For 6 crystals of space group R-3m that contain oxygen, the band gaps given below were calculated at the PBE level using VASP 6.6.1. Prior to these calculations, all structures were relaxed using r2SCAN. Mean atomic mass is included as a quantity fixed by the formula, independent of the calculations.

| crystal | band gap (eV) | mean atomic mass (u) |
|---|---|---|
| LiBiO2 | 1.2 | 62.0 |
| NaCoO2 | 1.0 | 28.5 |
| NaBiO2 | 1.0 | 66.0 |
| KBiO2 | 0.9 | 70.0 |
| RbBiO2 | 0.8 | 81.6 |
| AgBiO2 | 0.0 | 87.2 |

Band gap and mean atomic mass broadly run against each other in this set, with a larger band gap usually matched by a lower mean atomic mass. LiBiO2 and NaCoO2 run against this tendency. The band gap of LiBiO2 is larger (1.2 eV against 1.0 eV), yet its mean atomic mass is higher (62.0 u against 28.5 u). The largest band gap in the table belongs to LiBiO2 (1.2 eV). The smallest belongs to AgBiO2 (0.0 eV).